## Electron affinity, band gap and ionisation energy across films with (010) faces that contain oxygen

Computed with LDA (CP2K 2026.2): electron affinity, band gap and ionisation energy for 17 films with (010) faces that contain oxygen. All structures had been relaxed with PBEsol before these runs.

| crystal | crystal structure | film | electron affinity (eV) | band gap (eV) | ionisation energy (eV) |
|---|---|---|---|---|---|
| ZrO2(010) | P2_1/c | 7.8 Å | 1.79 | 2.2 | 4.0 |
| LaYSc2O6(010) | Cm | 5.2 Å | 1.82 | 2.8 | 4.6 |
| La2MgTiO6(010) | P2_1/c | 5.6 Å | 2.29 | 3.2 | 5.5 |
| La2ScInO6(010) | P2_1/c | 5.7 Å | 2.37 | 2.9 | 5.2 |
| Mg4ZnO5(010) | Immm | 4.2 Å | 2.72 | 2.6 | 5.3 |
| Ti2N2O(010) | Cmc2_1 | 12.0 Å | 2.87 | 2.0 | 4.8 |
| AlHO2(010) | Pnma | 7.1 Å | 2.91 | 3.9 | 6.8 |
| Mg2ZnO3(010) | Immm | 8.5 Å | 2.92 | 2.4 | 5.3 |
| Si2N2O(010) | Cmc2_1 | 11.0 Å | 3.61 | 3.4 | 7.0 |
| TiSiN2O(010) | Cc | 11.6 Å | 3.70 | 1.8 | 5.5 |
| ZrTiPb2O6(010) | Amm2 | 4.0 Å | 4.08 | 1.2 | 5.3 |
| ScAl2InO6(010) | P2_1/c | 7.7 Å | 4.28 | 2.3 | 6.6 |
| ZrTiO4(010) | Pc | 9.9 Å | 4.42 | 3.5 | 7.9 |
| Cd2SnO4(010) | Pbam | 5.0 Å | 5.20 | 0.8 | 6.0 |
| V2O5(010) | Pmmn | 5.8 Å | 5.49 | 1.4 | 6.9 |
| TiO2(010) | Pbca | 13.8 Å | 5.85 | 2.2 | 8.1 |
| TiGeO4(010) | Cmmm | 9.6 Å | 7.16 | 0.6 | 7.7 |

At 8.1 eV, the ionisation energy of TiO2(010) is the highest here. The ionisation energy of ZrO2(010), 4.0 eV, is the lowest. The ionisation energy and the electron affinity tend to move together: higher ionisation energy, larger electron affinity. One exception is AlHO2(010). Its ionisation energy is higher than that of ZrTiPb2O6(010) (6.8 eV vs 5.3 eV), but its electron affinity is smaller (2.91 eV vs 4.08 eV). Another exception is Si2N2O(010) against Cd2SnO4(010). The ionisation energy of Si2N2O(010) is higher, 7.0 eV against 6.0 eV, but its electron affinity of 3.61 eV is smaller than the 5.20 eV of Cd2SnO4(010).